## Calculated density and mean nearest-neighbour distance of crystals of space group Cmmm

Listed: density and mean nearest-neighbour distance of 19 crystals of space group Cmmm, computed with CHGNet 0.3.0 in the chgnet package. The mean atomic mass column is fixed by composition and is not a result of the calculations.

| crystal | density (g/cm³) | mean atomic mass (u) | mean nearest-neighbour distance (Å) |
|---|---|---|---|
| PdPt3 | 18.39 | 172.91 | 2.794 |
| AgW | 14.32 | 145.86 | 2.738 |
| AlW | 11.14 | 105.41 | 2.724 |
| AlAg | 6.54 | 67.43 | 2.723 |
| In3Ni2Pd | 8.43 | 94.71 | 2.681 |
| Ag2Pt3Ru5 | 14.14 | 130.63 | 2.647 |
| HfSnS4 | 5.05 | 70.91 | 2.549 |
| NbInS4 | 3.93 | 55.99 | 2.468 |
| CoNi3Si8 | 4.85 | 38.31 | 2.318 |
| Co3NiSi8 | 4.91 | 38.35 | 2.317 |
| TaSO | 8.22 | 76.34 | 2.186 |
| Hf3VO8 | 9.28 | 59.53 | 2.173 |
| TaNbO4 | 7.68 | 56.31 | 2.030 |
| TiTaO4 | 7.06 | 48.80 | 2.016 |
| VSbO4 | 5.66 | 39.45 | 2.008 |
| Ti2Sn3O10 | 5.72 | 40.79 | 2.005 |
| ZrTiO4 | 4.70 | 33.85 | 2.005 |
| Ti3VO8 | 4.21 | 26.88 | 1.958 |
| SiGe3O8 | 5.57 | 31.16 | 1.847 |

The mean nearest-neighbour distance ranges from 1.847 Å for SiGe3O8 to 2.794 Å for PdPt3. A tendency is seen: as the mean nearest-neighbour distance rises, the mean atomic mass mostly rises with it. The trend is not followed by CoNi3Si8 and TaNbO4. The mean nearest-neighbour distance of CoNi3Si8 is larger (2.318 Å, against 2.030 Å for TaNbO4), while the mean atomic mass of CoNi3Si8, at 38.31 u, is lower than the 56.31 u of TaNbO4. AgW and AlAg have nearly the same mean nearest-neighbour distance (2.738 Å and 2.723 Å), but their mean atomic mass differs clearly: 145.86 u against 67.43 u.